Table of ionisation energy, electron affinity and minimum direct gap for sheets that contain tellurium

Ionisation energy, electron affinity and minimum direct gap of 6 sheets that contain tellurium, from HSE03 calculations in VASP. Geometries come from a relaxation with PBE.

| crystal | ionisation energy (eV) | electron affinity (eV) | minimum direct gap (eV) |
|---|---|---|---|
| WTe2 | 4.926 | 3.6 | 1.353 |
| SbAsTe2Se | 5.184 | 4.3 | 1.088 |
| MoTe2 | 5.130 | 3.7 | 1.384 |
| Sb2Te3 | 5.200 | 4.2 | 1.069 |
| GaBi2SbTe6 | 5.346 | 4.7 | 0.949 |
| GaTe | 5.617 | 3.7 | 2.154 |

Crystals with a larger minimum direct gap mostly have a smaller electron affinity. GaTe and WTe2 go against this. GaTe has the larger minimum direct gap (2.154 eV against 1.353 eV) but a larger electron affinity (3.7 eV against 3.6 eV). The largest minimum direct gap belongs to GaTe at 2.154 eV, the smallest minimum direct gap to GaBi2SbTe6 at 0.949 eV.